**Table of ionisation energy, electron affinity and band gap for films that contain yttrium**

The values below are ionisation energy, electron affinity and band gap of 10 films that contain yttrium, computed with LDA as implemented in VASP. A prior relaxation with PBE provided the crystal structures for these calculations.

| crystal | crystal structure | film | ionisation energy (eV) | electron affinity (eV) | band gap (eV) |
|---|---|---|---|---|---|
| Y2Sc2InN5(110) | I4/mmm | 9.5 Å | 3.841 | 3.1 | 0.7 |
| Y2ScInN4(100) | I-4m2 | 7.2 Å | 4.038 | 3.0 | 1.0 |
| Y4CdAs4S(11-20) | R3m | 9.0 Å | 4.689 | 3.6 | 1.1 |
| YScInN3(010) | – | 7 Å, Y at the surface | 4.248 | 3.1 | 1.1 |
| YScAlInN4(010) | Cm | 8.8 Å | 4.486 | 3.2 | 1.3 |
| La4Y2O9(100) | C2/m | 13.5 Å | 4.115 | 2.5 | 1.6 |
| KYC4(010) | C2/m | 9.7 Å | 5.744 | 3.4 | 2.3 |
| NaYO2(11-20) | R-3m | 3.4 Å | 4.684 | 2.0 | 2.7 |
| YTaO4(010) | P2/c | 16.6 Å | 7.865 | 3.9 | 4.0 |
| Y2Si2O7(110) | C2/m | 16.3 Å | 6.646 | 2.6 | 4.1 |

Most crystals with a higher ionisation energy also show a larger band gap, although the pattern is not strict. Compare Y4CdAs4S(11-20) and La4Y2O9(100): the ionisation energy is 4.689 eV for Y4CdAs4S(11-20) and 4.115 eV for La4Y2O9(100), yet the band gap of Y4CdAs4S(11-20), 1.1 eV, is smaller than that of La4Y2O9(100), 1.6 eV.